### Summary of band gaps for crystals of space group P4/mmm that contain oxygen

The table lists the band gaps of 14 crystals of space group P4/mmm that contain oxygen, calculated with AM05 in VASP. The structures had been relaxed beforehand with PBEsol. The mean atomic mass was derived from the formula rather than computed.

```
crystal     mean atomic mass (u)  band gap (eV)
KYZr2O6                    40.64           2.68
KZr2BiO6                   52.65           2.08
Hf2SnPb3O9                 82.75           2.42
ZrNbPb2O6                  69.45           0.00
BaSrNb2O6                  50.68           0.00
SrHfTi2O6                  45.78           0.00
TaRuPb2O6                  79.24           0.00
ZrSnPb2O6                  72.03           2.36
KLaZr2O6                   45.64           3.02
BiVO4                      53.99           0.00
Sr2HfSnO6                  56.84           3.63
Sr2ZrSnO6                  48.12           3.75
BaSrHf2O6                  67.79           3.59
Sr2TiNbO6                  41.20           0.00
```

The band gap and the mean atomic mass did not appear to be related in any clear way here. The mean band gap was 0.00 eV for the 3 crystals that contain niobium, against 2.14 eV for the rest.